This section reports mean nearest-neighbour distance, shear modulus, density and longitudinal speed of sound of 13 crystals that contain niobium, computed with MACE-MPA-0 in MACE.

| crystal | mean nearest-neighbour distance (Å) | shear modulus (GPa) | density (g/cm³) | longitudinal speed of sound (km/s) |
|---|---|---|---|---|
| NbRu3 (Cu3Au type) | 2.772 | 98 | 10.912 | 5.89 |
| Nb6HgSn (Pm-3) | 2.730 | 64 | 9.628 | 4.64 |
| NbMo2Si5Ge (Cm) | 2.609 | 147 | 6.506 | 7.90 |
| Nb2NiRuSi2 (R-3m) | 2.471 | 41 | 6.963 | 5.16 |
| Nb2P3 (P-6m2) | 2.347 | 79 | 5.646 | 6.84 |
| ZrNbC2 (P4/nmm) | 2.260 | 180 | 7.046 | 8.67 |
| Zr3NbO8 (I4/mmm) | 2.204 | 89 | 6.114 | 7.64 |
| TaNbC (P-3m1) | 2.196 | 105 | 11.378 | 5.93 |
| Ta3Nb3C4N2 (Pm) | 2.135 | 77 | 10.331 | 5.99 |
| K3TaNb2O9 (Cm) | 2.097 | 37 | 5.146 | 5.44 |
| ZrHfNb2O8 (Cm) | 2.065 | 34 | 5.815 | 5.63 |
| YNbMn2O6 (Cc) | 2.027 | 24 | 4.529 | 5.43 |
| Hf2NbVO8 (C222) | 2.026 | 38 | 6.374 | 5.58 |

The highest longitudinal speed of sound in the table belongs to ZrNbC2 (8.67 km/s), the lowest to Nb6HgSn (4.64 km/s). Crystals with a higher longitudinal speed of sound tend to have a higher shear modulus as well, though not in every case. The tendency does not hold for ZrHfNb2O8 compared with Nb6HgSn. With a higher longitudinal speed of sound (5.63 km/s, against 4.64 km/s for Nb6HgSn), ZrHfNb2O8 has a lower shear modulus, 34 GPa against 64 GPa. For the 3 crystals in the table that contain zirconium, the longitudinal speed of sound averages 7.31 km/s. The remaining crystals average 5.88 km/s.